### Calculated mean nearest-neighbour distance and formation energy of crystals of space group C2/m that contain titanium

Calculations with MACE-MPA-0 in MACE have given us the mean nearest-neighbour distance and formation energy of 18 crystals of space group C2/m that contain titanium, which are set out in the table below. The mean atomic mass in the table is not a result of the calculations but follows directly from the formula.

| crystal | mean nearest-neighbour distance (Å) | mean atomic mass (u) | formation energy (eV/atom) |
|---|---|---|---|
| Hf2TiWC4 | 2.2199 | 79.59 | -0.76 |
| Ti3CrN4 | 2.0672 | 31.45 | -1.44 |
| Sr2TiSnO6 | 2.1001 | 43.78 | -2.84 |
| ZrTi5N6 | 2.1063 | 34.55 | -1.74 |
| Y2HfTiO7 | 1.9688 | 46.92 | -3.58 |
| Ti3NbO8 | 1.9889 | 30.37 | -3.04 |
| ZrTi | 2.9613 | 69.55 | 0.05 |
| ZrTiO4 | 1.9320 | 33.85 | -3.35 |
| TiTaMo2 | 2.7136 | 105.18 | -0.09 |
| Ti3Cr2N5 | 2.0345 | 31.76 | -1.25 |
| TiNbAl6 | 2.6755 | 37.83 | -0.42 |
| Ti2MoSnS8 | 2.4551 | 47.24 | -0.85 |
| Y4HfTi2SnO14 | 2.0653 | 44.21 | -3.35 |
| ZrTi3N4 | 2.1134 | 36.36 | -1.73 |
| Zr2Hf3TiN6 | 2.2294 | 70.82 | -1.77 |
| HfTiSn2S8 | 2.5089 | 60.02 | -0.87 |
| Y4Hf2TiSnO14 | 2.0923 | 50.14 | -3.41 |
| Ti2NbAl9 | 2.6649 | 35.96 | -0.42 |

As the formation energy becomes higher, the mean nearest-neighbour distance generally becomes larger as well, though a few crystals may depart from this pattern. This tendency does not hold everywhere. Ti3Cr2N5 has a higher formation energy than Sr2TiSnO6 (-1.25 eV/atom against -2.84 eV/atom), yet its mean nearest-neighbour distance of 2.0345 Å is smaller than the 2.1001 Å of Sr2TiSnO6. Of all the entries, ZrTi shows the largest mean nearest-neighbour distance, namely 2.9613 Å, and ZrTiO4 the smallest, namely 1.9320 Å. These results leave open whether every one of the crystals can be produced, since some of them exist only as calculated structures.